## A table of copper-doped crystals that contain tellurium with their maximum gap near the Fermi level and substitution energy

This table holds calculated maximum gap near the Fermi level and substitution energy for 9 copper-doped crystals that contain tellurium. The method was r2SCAN, run in VASP 6.6.1.

| crystal | crystal structure | defect | max. gap near the Fermi level (eV) | substitution energy (eV) |
|---|---|---|---|---|
| Li2ZrTeO6 | R3 | Cu-doped, cell of 40 atoms | 1.3 | 3.571 |
| ZnCdTeSe | Cm | Cu-doped, cell of 24 atoms | 0.5 | 1.274 |
| MgCd5Te6 | P3m1 | Cu-doped, cell of 36 atoms | 1.1 | 1.513 |
| CdTe | wurtzite | Cu-doped, cell of 36 atoms | 1.1 | 1.511 |
| ZnCd3Te2S2 | Cmm2 | Cu-doped, cell of 32 atoms | 0.9 | 1.575 |
| Ge3SnTe3Se | Pm | Cu-doped, cell of 32 atoms | 0.5 | 0.537 |
| MgHgTeSe | R3m | Cu-doped, cell of 28 atoms | 0.3 | 0.843 |
| Zn2CdTe3 | P3m1 | Cu-doped, cell of 24 atoms | 1.3 | 1.279 |
| CdHg2Te3 | C2 | Cu-doped, cell of 24 atoms | 0.8 | 0.873 |

Here maximum gap near the Fermi level and substitution energy mostly rise together. A larger maximum gap near the Fermi level usually comes with a higher substitution energy. Compare Cu-doped Zn2CdTe3 and Cu-doped ZnCd3Te2S2. Cu-doped Zn2CdTe3 has the larger maximum gap near the Fermi level, 1.3 eV against 0.9 eV. But its substitution energy, 1.279 eV, is lower than the 1.575 eV of Cu-doped ZnCd3Te2S2. 3 crystals in the table contain selenium. Their mean substitution energy is 0.885 eV. The rest average 1.720 eV. Of all the crystals here, Cu-doped Li2ZrTeO6 has the highest substitution energy: 3.571 eV. At the other end sits Cu-doped Ge3SnTe3Se, with 0.537 eV. All defects here are neutral. Atoms are exchanged with the pure elements when computing their energies.